### Calculated maximum atomic spin moment and maximum gap near the Fermi level for point defects in crystals that contain manganese

The maximum atomic spin moment and maximum gap near the Fermi level given below were computed for 8 point defects in crystals that contain manganese at the r2SCAN level, with the unnamed plane-wave code used for all runs. The structures used were not relaxed with the present method but had been relaxed earlier with PBEsol.

```
crystal	crystal structure	defect	max. spin moment of an atom (μB)	max. gap near the Fermi level (eV)
Mn2FeCuO6	R3	Cu vacancy, cell of 39 atoms	3.71	0.3
MgMn4O6	P-1	F interstitial, cell of 34 atoms	3.88	0.6
Na6MnCl8	Fm-3m	Na vacancy, cell of 29 atoms	4.01	2.6
MnHg2S3	I-4m2	Se-doped, cell of 24 atoms	4.04	0.5
MnZnO3	R32	La-doped, cell of 40 atoms	2.41	1.5
Ca2Ti2MnO8	C2/m	O vacancy (next to 2 Ti), cell of 25 atoms	3.70	1.4
BaMnO3	cubic perovskite	O interstitial, cell of 41 atoms	2.37	0.5
MnBi2Se4	C2/m	Se vacancy (site 3 of 4), cell of 27 atoms	4.28	0.6
```

When maximum atomic spin moment is compared with maximum gap near the Fermi level, no clear pattern is found for these crystals. Although the maximum atomic spin moment is nearly equal for the Na vacancy in Na6MnCl8 (4.01 μB) and Se-doped MnHg2S3 (4.04 μB), their maximum gap near the Fermi level differs clearly: 2.6 eV against 0.5 eV.